In the following table, 8 crystals of space group P4mm are compared by their density, maximum atomic spin moment and mean nearest-neighbour distance, each value calculated with PBEsol in GPAW 26.7.0.

| crystal | density (g/cm³) | max. spin moment of an atom (μB) | mean nearest-neighbour distance (Å) |
|---|---|---|---|
| CeYCu4Si2Ge2 | 7.0 | 0.326 | 2.511 |
| CuPb2H4BrClO4 | 5.7 | 0.609 | 1.515 |
| Ti2CoCu | 6.8 | 0.669 | 2.521 |
| CoAg | 10.1 | 1.722 | 2.574 |
| ZnCrFeNi | 7.9 | 2.593 | 2.476 |
| AlFeCoNi | 7.3 | 2.743 | 2.439 |
| ZnCrFeHg | 10.6 | 2.856 | 2.613 |
| CaMn2AlBi4 | 8.5 | 3.177 | 2.883 |

Among these crystals, the highest density belongs to ZnCrFeHg (10.6 g/cm³) and the lowest density to CuPb2H4BrClO4 (5.7 g/cm³). Where the maximum atomic spin moment is larger, the density is mostly higher too. Compared with CoAg, AlFeCoNi has the larger maximum atomic spin moment (2.743 μB against 1.722 μB). Even so, its density is lower: 7.3 g/cm³ against 10.1 g/cm³.